**Table of minimum direct gap, electron affinity and ionisation energy for sheets that contain tellurium**

For 11 sheets that contain tellurium, we calculated the minimum direct gap, electron affinity and ionisation energy with r2SCAN+rVV10, using VASP. The results are collected in the table. Note the two steps: the structures were relaxed with r2SCAN+D3(BJ), and the properties were calculated afterwards with a different method.

| crystal | form | minimum direct gap (eV) | electron affinity (eV) | ionisation energy (eV) |
|---|---|---|---|---|
| Al2GaTe3 | 2 layers | 1.93 | 3.321 | 5.176 |
| Sb4Te5Se | single layer | 0.98 | 4.295 | 5.035 |
| Sb6Te7Se2 | 2 layers | 0.60 | 4.401 | 5.005 |
| ThTe2I2 | 3 layers | 1.25 | 4.404 | 5.627 |
| TiGeTe6 | 2 layers | 0.51 | 4.418 | 4.919 |
| InTeI | single layer | 1.87 | 4.432 | 6.082 |
| Bi2Te2S | 2 layers | 0.91 | 4.564 | 5.437 |
| BiSbTeSe2 | parallel, Se over Bi | 1.03 | 4.703 | 5.707 |
| HgPbTe2 | single layer | 0.73 | 4.713 | 5.441 |
| ThTe3 | single layer | 1.20 | 4.766 | 5.829 |
| CdMoTeO6 | 2 layers | 3.52 | 4.891 | 8.305 |

The minimum direct gap and the ionisation energy tend to move together in this table, although not every pair of crystals follows the pattern. Al2GaTe3 and BiSbTeSe2 go against this tendency. The minimum direct gap is 1.93 eV for Al2GaTe3 and 1.03 eV for BiSbTeSe2, so it is larger for Al2GaTe3, but the ionisation energy of Al2GaTe3 is lower: 5.176 eV compared with 5.707 eV. The highest ionisation energy in the table belongs to CdMoTeO6 and the lowest ionisation energy to TiGeTe6.